# Table of densities of states near the Fermi level for crystals that contain silicon

For 13 crystals that contain silicon, the table gives the densities of states near the Fermi level as calculated with SCAN in VASP. Structures come from an earlier relaxation with r2SCAN. The mean atomic mass column is derived from the formula, not computed.

```
crystal            mean atomic mass (u)  DOS within 0.2 eV of the Fermi level (states/eV per atom)
SiC (WC type)                      20.0                                                       0.26
ZrTi3Si4 (Pm)                      43.4                                                       0.28
Ti2WSiC4 (P3m1)                    44.5                                                       0.30
Ni2Si (P6_3/mmc)                   48.5                                                       0.54
Co3NiSi3Ge (R3)                    49.0                                                       0.38
CoPdSi2 (P2_1)                     55.4                                                       0.41
Si3Ge2PbC2 (Amm2)                  57.6                                                       0.23
VWSi4 (C2/m)                       57.9                                                       0.32
Si5Sn3 (P3m1)                      62.1                                                       0.04
Pd2Si (P6_3/mmc)                   80.3                                                       0.43
HfNiIrSi2 (Cccm)                   97.1                                                       0.37
IrSi (Pnma)                       110.2                                                       0.40
Pt2Si (P6_3/mmc)                  139.4                                                       0.33
```

Ni2Si tops the table in density of states near the Fermi level with 0.54 states/eV per atom, while Si5Sn3 is at the bottom with 0.04 states/eV per atom. Across these crystals, density of states near the Fermi level and mean atomic mass do not follow each other in any clear way.